The values in the table were obtained from HSE12s calculations in the unnamed code and cover the density of states near the Fermi level, distance to the site's neighbours and change in volume per atom of 6 zinc-doped crystals.

```
crystal    crystal structure                      defect  DOS within 0.4 eV of the Fermi level (states/eV per atom)  mean distance to neighbours (Å)  change in volume (%)
Ag                  P6_3/mmc  Zn-doped, cell of 36 atoms                                                       0.21                           2.9064                  −0.5
Ti3In               P6_3/mmc  Zn-doped, cell of 24 atoms                                                       0.80                           2.8800                  −1.3
BaMgAgGe2              I-4m2  Zn-doped, cell of 45 atoms                                                       0.25                           2.7609                   0.3
Al2Pt           antifluorite  Zn-doped, cell of 24 atoms                                                       0.33                           2.6183                   0.5
Al3Cu2                 P-3m1  Zn-doped, cell of 30 atoms                                                       0.23                           2.5243                   0.0
CuRh2Si              Heusler  Zn-doped, cell of 32 atoms                                                       0.22                           2.5082                   0.3
```

The highest density of states near the Fermi level in the table was found for Zn-doped Ti3In (0.80 states/eV per atom), the lowest density of states near the Fermi level for Zn-doped Ag (0.21 states/eV per atom). No clear connection between the density of states near the Fermi level and the distance to the site's neighbours was found in this set.